The following table reports the electron affinity and band gap of 6 films with (11-20) faces. All values were computed at the PBE+D4 level with CP2K. Structural relaxation had been carried out beforehand using PBE.

```
crystal            crystal structure   film  electron affinity (eV)  band gap (eV)
GaBPN(11-20)                     R3m  4.8 Å                   4.748           0.48
HgCdSe2(11-20)                  P3m1  4.4 Å                   3.776           1.90
Al5As3P2(11-20)                  R3m  4.0 Å                   3.651           2.12
Ga2SbP(11-20)                    R3m  6.2 Å                   4.726           0.18
TeO3(11-20)                     R-3c  7.6 Å                   8.319           0.29
AlGa3SbAs3(11-20)               P3m1  6.2 Å                   4.373           0.64
```

The electron affinity tends to be smaller where the band gap is larger, although the trend is not strict. One departure from the trend involves GaBPN(11-20) and Ga2SbP(11-20): GaBPN(11-20) has the larger band gap of the two (0.48 eV versus 0.18 eV) but the larger electron affinity (4.748 eV versus 4.726 eV). The electron affinity is largest for TeO3(11-20) (8.319 eV) and smallest for Al5As3P2(11-20) (3.651 eV).